# Computed work function and density of states near the Fermi level for a set of films with (110) faces

The table lists the work function and density of states near the Fermi level of 11 films with (110) faces, which I calculated with PBEsol in GPAW 26.7.0. The calculations start from structures previously relaxed with LDA.

```
crystal,crystal structure,film,work function (eV),DOS within 0.2 eV of the Fermi level (states/eV per atom)
SrCa2Mg3Sc3Cd3(110),–,"8 Å, Ca at the surface",3.378,1.20
HfC(110),rock salt,8.1 Å,3.746,0.42
TaC(110),zinc blende,10.1 Å,4.094,0.43
InIrBi(110),half-Heusler,6.8 Å,4.360,0.65
Cu(110),fcc,8.7 Å,4.457,0.28
WAs(110),I4_1md,3.5 Å,4.556,1.09
HgPd(110),P4/mmm,12.7 Å,4.570,0.29
CoNiSiSn(110),P4mm,9.1 Å,4.604,0.69
TiRu(110),CsCl type,6.4 Å,4.684,0.72
MnFe2Si(110),Heusler,5.8 Å,4.892,1.10
AlCo(110),CsCl type,5.9 Å,4.929,0.84
```

Across these crystals, the density of states near the Fermi level shows no clear dependence on the work function. The work function hardly separates WAs(110) (4.556 eV) from HgPd(110) (4.570 eV), but the density of states near the Fermi level does, at 1.09 states/eV per atom and 0.29 states/eV per atom.